**Tantalum vacancies: density of states near the Fermi level and defect formation energy**

The table below lists the density of states near the Fermi level and defect formation energy of 11 tantalum vacancies, all calculated with PBE in GPAW 26.7.0.

\begin{tabular}{lrrrr}
\hline
crystal & crystal structure & defect & DOS within 0.4 eV of the Fermi level (states/eV per atom) & defect formation energy (eV) \\
\hline
TiTaSiC3 & Imm2 & Ta vacancy, cell of 29 atoms & 0.16 & 4.012 \\
TaWCN & Pmm2 & Ta vacancy, cell of 31 atoms & 0.23 & 4.778 \\
ZrTaC2 & P4/mmm & Ta vacancy, cell of 31 atoms & 0.24 & 5.716 \\
TiTa2C3 & P-3m1 & Ta vacancy, cell of 23 atoms & 0.26 & 5.269 \\
ZrTa4C5 & R-3m & Ta vacancy (site 2 of 2), cell of 29 atoms & 0.28 & 5.556 \\
TaNbVN3 & P3m1 & Ta vacancy, cell of 23 atoms & 0.30 & 3.601 \\
TaSi2 & P6\_222 & Ta vacancy, cell of 26 atoms & 0.30 & 1.946 \\
TaGe2 & P6\_222 & Ta vacancy, cell of 26 atoms & 0.35 & 2.068 \\
TaVC2 & R-3m & Ta vacancy, cell of 27 atoms & 0.39 & 4.246 \\
TaAl & P4/mmm & Ta vacancy, cell of 31 atoms & 0.49 & 1.652 \\
Ta2Si & antifluorite & Ta vacancy, cell of 23 atoms & 0.64 & 0.951 \\
\hline
\end{tabular}

The defect formation energy ranges from 0.951 eV for the Ta vacancy in Ta2Si up to 5.716 eV for the Ta vacancy in ZrTaC2. If we compare two crystals, the one with the higher defect formation energy will in most cases have the lower density of states near the Fermi level.

The Ta vacancy in ZrTa4C5 and the Ta vacancy in TiTaSiC3 go against this. Although the Ta vacancy in ZrTa4C5 has the higher defect formation energy of the two (5.556 eV and 4.012 eV), its density of states near the Fermi level of 0.28 states/eV per atom is higher than the 0.16 states/eV per atom of the Ta vacancy in TiTaSiC3. Compare also the Ta vacancy in TaVC2 with the Ta vacancy in TaSi2: with 4.246 eV against 1.946 eV, the defect formation energy of the Ta vacancy in TaVC2 is higher, and still the density of states near the Fermi level of the Ta vacancy in TaVC2 is higher, at 0.39 states/eV per atom against 0.30 states/eV per atom for the Ta vacancy in TaSi2.

Defect energies are for atoms exchanged with the pure elements, and the defects are neutral.